The table that follows reports the density, band gap and mean nearest-neighbour distance of 6 crystals with the half-Heusler structure, each calculated with SCAN+rVV10 in VASP.

| crystal | density (g/cm³) | band gap (eV) | mean nearest-neighbour distance (Å) |
|---|---|---|---|
| CaHF | 2.5 | 5.09 | 2.35 |
| LiZnAs | 4.8 | 1.14 | 2.54 |
| ScRhS | 5.9 | 0.00 | 2.54 |
| ScRhSe | 6.9 | 0.00 | 2.61 |
| ScRhTe | 7.6 | 0.53 | 2.70 |
| TiPtGe | 10.2 | 1.18 | 2.55 |

There is a broad tendency for the mean nearest-neighbour distance to be larger in crystals whose density is higher. An exception is TiPtGe: its density is higher than that of ScRhSe (10.2 g/cm³ against 6.9 g/cm³), yet its mean nearest-neighbour distance is smaller (2.55 Å against 2.61 Å). The values of the mean nearest-neighbour distance span from 2.35 Å, found for CaHF, to 2.70 Å, found for ScRhTe.